Listed below are lattice parameter c and density of states near the Fermi level of 10 crystals of space group I-42m that contain tellurium. All values were calculated with PBEsol using the unnamed plane-wave code.

| crystal | c (Å) | DOS within 0.2 eV of the Fermi level (states/eV per atom) |
|---|---|---|
| AlNi2AgTe4 | 11.7468 | 0.642 |
| Ga2TlCuTe4 | 12.4517 | 0.546 |
| AlCu2AgTe4 | 11.8678 | 0.612 |
| CdAu2SnTe4 | 12.6505 | 0.141 |
| Mn2GaAgTe4 | 12.1921 | 0.197 |
| Ga2InCuTe4 | 11.2136 | 0.564 |
| Cu3SbTe4 | 11.9632 | 0.378 |
| CdAu2GeTe4 | 12.3465 | 0.148 |
| Cu2HgPbTe4 | 12.4903 | 0.296 |
| ZnAu2SnTe4 | 12.5435 | 0.201 |

Density of states near the Fermi level and lattice parameter c tend to move in opposite directions in this table. An exception is Ga2TlCuTe4. Its density of states near the Fermi level, 0.546 states/eV per atom, is higher than that of Mn2GaAgTe4, 0.197 states/eV per atom, but its lattice parameter c, 12.4517 Å, is larger than the 12.1921 Å of Mn2GaAgTe4.

Averaged over the 3 crystals that contain gold, the density of states near the Fermi level is 0.163 states/eV per atom, against 0.462 states/eV per atom for the rest. AlNi2AgTe4 has the highest density of states near the Fermi level in the table, 0.642 states/eV per atom. The lowest belongs to CdAu2SnTe4, with 0.141 states/eV per atom.